# Table of sheets that contain phosphorus with electron affinity, band gap and ionisation energy

The table lists the electron affinity, band gap and ionisation energy of 8 sheets that contain phosphorus. All values were calculated with PBE in VASP 6.6.1. The atomic positions and cells had already been relaxed with PBEsol.

```
crystal    electron affinity (eV)  band gap (eV)  ionisation energy (eV)
CdSnP2S6                     3.73            1.9                     5.6
SiP                          3.90            1.9                     5.8
GeP                          3.94            1.7                     5.6
MnGeP2Se6                    4.36            0.6                     4.9
MnGeP2S6                     4.51            0.9                     5.4
PbP                          4.66            0.7                     5.3
CoPS4                        4.88            0.8                     5.7
CrPS4                        4.96            0.7                     5.7
```

Compare the band gap with the electron affinity. Where the band gap is larger, the electron affinity tends to be smaller. An exception is CoPS4. Its band gap of 0.8 eV is larger than the 0.6 eV of MnGeP2Se6. Its electron affinity of 4.88 eV is larger than the 4.36 eV of MnGeP2Se6.